**Computed density and mean nearest-neighbour distance in crystals of space group R-3m**

Below are 7 crystals of space group R-3m. Their density and mean nearest-neighbour distance come from PET-OMat-S calculations run in UPET. The mean atomic mass is not a calculated result. It follows directly from the formula.

```
crystal,density (g/cm³),mean nearest-neighbour distance (Å),mean atomic mass (u)
MgSi2,2.29,2.549,26.8
Ti5Co,5.14,2.545,49.7
PrCuO2,5.50,1.969,59.1
GaAuS2,6.55,2.345,82.7
In2Co3S2,7.03,2.301,67.2
VPbN2,9.13,2.233,71.5
AgAu,14.19,2.921,152.4
```

Of the crystals in the table, AgAu has the largest mean nearest-neighbour distance, 2.921 Å, and PrCuO2 the smallest, 1.969 Å. Knowing the mean atomic mass of a crystal in this set says little about its mean nearest-neighbour distance.